Calculated data: distance to the site's neighbours and change in volume per atom of 7 point defects in crystals that contain boron. Method: PBEsol. Program: SIESTA 5.4.2.

```
crystal	crystal structure	defect	mean distance to neighbours (Å)	change in volume (%)
CaB6	Pm-3m	2.08% C	1.6741	-0.9
BN	wurtzite	C-doped, cell of 36 atoms	1.5896	0.8
LaRh3B	Pm-3m	25% O	2.1547	0.6
AlBPN	Pmm2	25% C	1.6619	1.5
Al2B3PN4	Imm2	16.7% Si	1.8210	4.2
Ba2Zr6BCl17	I4/m	S-doped, cell of 26 atoms	2.4436	-0.2
Ru2B3	P6_3/mmc	16.7% Ga	2.2280	10.1
```

The change in volume per atom does not follow the distance to the site's neighbours in any clear way in these data. S-doped Ba2Zr6BCl17 has the largest distance to the site's neighbours in the table, 2.4436 Å. C-doped BN has the smallest distance to the site's neighbours, 1.5896 Å.